**Surface energy, work function and density of states near the Fermi level of films with (010) faces**

Below are 16 films with (010) faces. We calculated their surface energy, work function and density of states near the Fermi level with PBEsol, using CP2K 2026.2.

| crystal | crystal structure | film | surface energy (J/m²) | work function (eV) | DOS within 0.2 eV of the Fermi level (states/eV per atom) |
|---|---|---|---|---|---|
| TiNi(010) | P2_1/m | 6.0 Å | 2.51 | 4.1 | 1.29 |
| TiTaMo2(010) | Imm2 | 8.9 Å | 2.79 | 4.8 | 1.02 |
| IrWO4(010) | Cmmm | 6.7 Å | 1.24 | 5.6 | 0.80 |
| HfNi(010) | Cmcm | 14.6 Å | 1.94 | 4.1 | 0.73 |
| YNi(010) | Pnma | 6.1 Å | 1.46 | 3.6 | 0.68 |
| TiB(010) | Pnma | 6.1 Å | 3.49 | 3.9 | 0.67 |
| Ni2SiGe(010) | Pmc2_1 | 5.6 Å | 2.19 | 4.4 | 0.64 |
| Pt2Se3S(010) | Cm | 7.4 Å | 1.24 | 5.3 | 0.61 |
| BaAl2In2(010) | Imm2 | 9.5 Å | 0.70 | 3.8 | 0.55 |
| W2MoSi5Ge(010) | Cm | 9.1 Å | 2.41 | 4.6 | 0.52 |
| NiPdGe2(010) | Pmc2_1 | 6.0 Å | 1.66 | 4.3 | 0.51 |
| W2Si3Ge(010) | Amm2 | 9.1 Å | 2.35 | 4.6 | 0.50 |
| NiP(010) | Pbca | 10.3 Å | 1.14 | 5.1 | 0.49 |
| NiPtSi2(010) | Pmc2_1 | 17.4 Å | 2.43 | 4.9 | 0.43 |
| CrPbO4(010) | Cmmm | 6.7 Å | 0.47 | 6.1 | 0.42 |
| Zr3Hf3SiC2N3(010) | Cm | 5.0 Å | 3.42 | 3.3 | 0.39 |

In this table, density of states near the Fermi level and surface energy show no clear relation. Take the 3 crystals that contain titanium. On average, their density of states near the Fermi level is 0.99 states/eV per atom. The other crystals average 0.56 states/eV per atom.

Of all crystals in the table, TiNi(010) has the highest density of states near the Fermi level (1.29 states/eV per atom). Zr3Hf3SiC2N3(010) has the lowest density of states near the Fermi level (0.39 states/eV per atom). YNi(010) and TiB(010) have almost the same density of states near the Fermi level, 0.68 states/eV per atom and 0.67 states/eV per atom. Their surface energy differs clearly: 1.46 J/m² for YNi(010), 3.49 J/m² for TiB(010).